## Calculated mean nearest-neighbour distance and shear modulus for crystals of space group Pm that contain arsenic

Here we look at 14 crystals of space group Pm that contain arsenic. Their mean nearest-neighbour distance and shear modulus were calculated with PET-OMAD-S, using UPET 0.3.1, and are given in the table.

```
crystal,mean nearest-neighbour distance (Å),shear modulus (GPa)
AlGaIn6As8,2.568,25.93
RbLaAl2As2,2.764,14.57
Ga3InAs2P2,2.414,36.18
Al3GaAs2P2,2.385,39.37
Al3InSb3As,2.594,26.63
KLaAl2As2,2.742,13.13
Al8Sb3As2P3,2.438,33.74
NaLaAl2As2,2.677,18.72
Zr4As5P3,2.659,75.41
AlGaIn6Sb4As4,2.632,22.58
Al5SbAsP3,2.405,35.82
Al4Ga4SbAs7,2.464,35.75
Hg2BiSbAs2,2.823,10.53
Al5InAs3P3,2.409,35.85
```

Most of the time, the crystals whose shear modulus is higher are the ones whose mean nearest-neighbour distance is smaller. One case that goes against this is Zr4As5P3 compared with Al8Sb3As2P3. With a shear modulus of 75.41 GPa against 33.74 GPa, Zr4As5P3 has the higher shear modulus, but its mean nearest-neighbour distance of 2.659 Å is larger than the 2.438 Å of Al8Sb3As2P3. The series NaLaAl2As2 18.72 GPa, KLaAl2As2 13.13 GPa, RbLaAl2As2 14.57 GPa swaps one element for the next one down its group, and the shear modulus goes up at some steps and down at others.